The table below lists the volume per atom, density and minimum optical phonon frequency of 9 crystals that contain scandium, calculated with PBEsol in VASP 6.6.1.

```
crystal	structure	volume per atom (Å³)	density (g/cm³)	min. optical phonon at Γ (cm⁻¹)
MgSc2HfO6	R3	11.463	5.63	174.2
ScZn2Al3O8	R-3m	10.048	4.54	166.4
Sc5AlN6	P-6m2	12.693	3.66	140.2
Sc3Al2N5	Immm	10.094	4.26	132.7
ScAl2InO6	P-3m1	10.635	4.84	109.5
ScAgO2	R-3m	13.575	5.65	96.3
LuScO3	P-3m1	11.527	7.72	72.2
ScGaIn2N4	P3m1	14.146	5.87	64.8
ScGaHgO4	R3m	12.520	7.19	25.3
```

As a tendency, a crystal with a higher density has a lower minimum optical phonon frequency. One exception is MgSc2HfO6, whose density of 5.63 g/cm³ is higher than the 4.26 g/cm³ of Sc3Al2N5, whilst its minimum optical phonon frequency, 174.2 cm⁻¹, is higher than 132.7 cm⁻¹.

Calculations of this kind do not tell us whether all of these crystals can be made. Some of them exist only on paper.